The table below lists the calculated shear modulus, band gap and bulk modulus of 10 crystals that contain arsenic. All values were obtained with PBE+D3(BJ) in CP2K.

```
crystal        structure  shear modulus (GPa)  band gap (eV)  bulk modulus (GPa)
AlInAsP             Pmm2                 35.3            1.0                69.1
Al4SbAs2P             Pm                 39.8            0.7                69.6
Al3Ga3Sb3As2P       P31m                 35.9            0.2                62.2
Al5As3P2             R3m                 44.2            1.4                78.0
CaAgAs          P6_3/mmc                 33.3            0.0                60.3
Al2SbAs              R3m                 34.9            0.5                60.6
Al2AsP            Pmn2_1                 45.2            1.4                79.6
Al5Sb3As2          I-4m2                 33.9            0.9                60.2
Sr3BiAs            Pm-3m                 20.9            0.0                30.3
AlAs                Pa-3                 44.0            0.4                71.4
```

Averaged over the 5 crystals that contain phosphorus, the band gap is 0.9 eV, compared with 0.4 eV for the remaining ones. As a rule, though not without exceptions, a larger band gap goes along with a higher shear modulus in this set. An exception is AlInAsP: its band gap is larger than that of AlAs (1.0 eV against 0.4 eV), yet its shear modulus is lower (35.3 GPa against 44.0 GPa).